Films with (111) faces: calculated band gap and ionisation energy

The table below lists 12 films with (111) faces together with their band gap and ionisation energy, all of which were calculated with HSE06 in VASP. It should be kept in mind that the geometries come from a prior relaxation with PBE.

```
crystal	crystal structure	film	band gap (eV)	ionisation energy (eV)
SrH2(111)	–	10 Å, H at the surface	2.590	4.756
Ge(111)	diamond	13.3 Å, H-capped	0.912	4.789
Si(111)	diamond	19.0 Å, H-capped	1.506	5.100
Cu2O(111)	Pn-3m	7.5 Å	1.897	5.770
Ag2O(111)	Pn-3m	8.3 Å	1.480	5.834
Sr3H2F4(111)	–	10 Å, H at the surface	5.353	6.402
Cs2TeCl6(111)	Fm-3m	6.2 Å	3.713	6.723
Sr3H4Cl2(111)	–	10 Å, Cl at the surface	3.075	7.077
Rb2SnBr6(111)	Fm-3m	19.1 Å	2.466	7.251
PbF2(111)	fluorite	6.9 Å	5.804	7.619
BaF2(111)	fluorite	7.2 Å	7.669	8.706
Sr3Cl2F4(111)	–	10 Å, Cl at the surface	6.791	9.602
```

The table suggests that the band gap follows the ionisation energy in the same direction, so that a higher ionisation energy generally goes along with a larger band gap. Compare Ag2O(111) with SrH2(111): Ag2O(111) has the higher ionisation energy, 5.834 eV against 4.756 eV, while its band gap of 1.480 eV is smaller than the 2.590 eV of SrH2(111). Grouping the table in two, the 4 crystals that contain fluorine reach a mean ionisation energy of 8.082 eV, and the other crystals one of 5.912 eV.